**Results for lattice parameter c, lattice parameter b and formation energy of crystals of space group Amm2 that contain platinum**

Below, 6 crystals of space group Amm2 that contain platinum are listed together with their lattice parameter c, lattice parameter b and formation energy, which were obtained from optB88-vdW calculations in SIESTA. It should be kept in mind that the mean atomic mass is given by the formula alone.

\begin{tabular}{lrrrr}
\hline
crystal & c (Å) & b (Å) & mean atomic mass (u) & formation energy (eV/atom) \\
\hline
La2AuPt & 11.4027 & 3.9758 & 167.47 & -1.04 \\
La2Hg3Pt3 & 12.4334 & 6.1546 & 183.10 & -0.87 \\
La2Cd3Pt3 & 12.8874 & 6.0656 & 150.04 & -0.69 \\
La2Ag3Pt3 & 12.5151 & 5.9052 & 148.33 & -0.58 \\
La2In3Pt3 & 12.7871 & 6.3210 & 150.94 & -0.70 \\
La2Zn3Pt3 & 11.8612 & 6.0153 & 132.40 & -0.76 \\
\hline
\end{tabular}

Crystals with a higher formation energy tend to have a larger lattice parameter c as well. This tendency is not followed by La2Ag3Pt3 and La2Cd3Pt3. Although La2Ag3Pt3 has the higher formation energy (-0.58 eV/atom, compared with -0.69 eV/atom for La2Cd3Pt3), its lattice parameter c of 12.5151 Å is smaller than the 12.8874 Å of La2Cd3Pt3. The largest lattice parameter c in the table is found for La2Cd3Pt3 (12.8874 Å), the smallest for La2AuPt (11.4027 Å).